# Table of Fermi velocity and density of states near the Fermi level for elemental crystals

The table holds 6 elemental crystals with their Fermi velocity and density of states near the Fermi level, all calculated with PBE+rVV10L using VASP 6.6.1. Before these runs, the structures were relaxed with PBE.

```
crystal,structure,mean Fermi velocity (×10⁵ m/s),DOS within 0.2 eV of the Fermi level (states/eV per atom)
Fe,bcc,3.956,0.97
Pt,fcc,4.054,1.89
In,I4/mmm,14.394,0.46
Tc,fcc,6.703,1.12
In,fcc,13.988,0.47
Mo,bcc,7.864,0.62
```

The density of states near the Fermi level and the Fermi velocity tend to move in opposite directions in this table, although a few rows break the pattern. One exception is Pt: its density of states near the Fermi level is higher than that of Fe (1.89 states/eV per atom against 0.97 states/eV per atom), yet its Fermi velocity is higher (4.054 ×10⁵ m/s against 3.956 ×10⁵ m/s). The density of states near the Fermi level of Pt, 1.89 states/eV per atom, is the highest density of states near the Fermi level here, while that of In (I4/mmm), 0.46 states/eV per atom, is the lowest density of states near the Fermi level.